The table lists the electron affinity and mean nearest-neighbour distance of 8 films with (001) faces, calculated with PBEsol in Quantum ESPRESSO 7.5.

<table>
<tr><th>crystal</th><th>crystal structure</th><th>film</th><th>electron affinity (eV)</th><th>mean nearest-neighbour distance (Å)</th></tr>
<tr><td>GeO2(001)</td><td>rutile</td><td>5.8 Å</td><td>5.79</td><td>1.800</td></tr>
<tr><td>LiGaO2(001)</td><td>I4_1/amd</td><td>4.3 Å</td><td>4.87</td><td>1.991</td></tr>
<tr><td>SiO2(001)</td><td>P4_32_12</td><td>8.8 Å</td><td>4.41</td><td>1.587</td></tr>
<tr><td>TiO2(001)</td><td>Pnma</td><td>9.0 Å</td><td>4.00</td><td>1.838</td></tr>
<tr><td>MgTi2O5(001)</td><td>Cmcm</td><td>10.0 Å</td><td>3.86</td><td>1.840</td></tr>
<tr><td>ScInO3(001)</td><td>C2/m</td><td>19.7 Å</td><td>3.66</td><td>2.064</td></tr>
<tr><td>LaNbO4(001)</td><td>I4_1/a</td><td>8.6 Å</td><td>2.95</td><td>1.951</td></tr>
<tr><td>La2O3(001)</td><td>P-3m1</td><td>12.1 Å</td><td>1.54</td><td>2.413</td></tr>
</table>

The largest mean nearest-neighbour distance belongs to La2O3(001) (2.413 Å), the smallest mean nearest-neighbour distance to SiO2(001) (1.587 Å). Crystals with a larger mean nearest-neighbour distance mostly have a smaller electron affinity. An exception: LiGaO2(001), with a larger mean nearest-neighbour distance than TiO2(001) (1.991 Å against 1.838 Å), has an electron affinity of 4.87 eV, which is larger than the 4.00 eV of TiO2(001).